For 6 films with (111) faces, the electron affinity and ionisation energy were calculated with PBE+rVV10L using VASP. The results are collected in the following table. All calculations start from geometries relaxed with PBEsol.

| crystal | crystal structure | film | electron affinity (eV) | ionisation energy (eV) |
|---|---|---|---|---|
| Na2Li8O5(111) | – | 13 Å, Na at the surface | 1.709 | 1.80 |
| Ge(111) | diamond | 19.7 Å, H-capped | 4.127 | 4.37 |
| Li8Ag2O5(111) | – | 13 Å, Ag at the surface | 4.570 | 4.67 |
| Li8Cu2O5(111) | – | 13 Å, Cu at the surface | 3.834 | 3.91 |
| Li2O(111) | – | 13 Å, Li at the surface | 1.103 | 3.97 |
| Cu2O(111) | Pn-3m | 9.8 Å | 4.324 | 4.86 |

The electron affinity ranges from 1.103 eV for Li2O(111) to 4.570 eV for Li8Ag2O5(111). Crystals with a higher ionisation energy tend to have a larger electron affinity as well. Comparing Li2O(111) with Na2Li8O5(111) gives a counterexample. The ionisation energy is higher for Li2O(111) (3.97 eV against 1.80 eV), while the electron affinity is smaller (1.103 eV against 1.709 eV). With values of 3.91 eV and 3.97 eV, Li8Cu2O5(111) and Li2O(111) hardly differ in ionisation energy. Their electron affinity, however, is 3.834 eV and 1.103 eV respectively.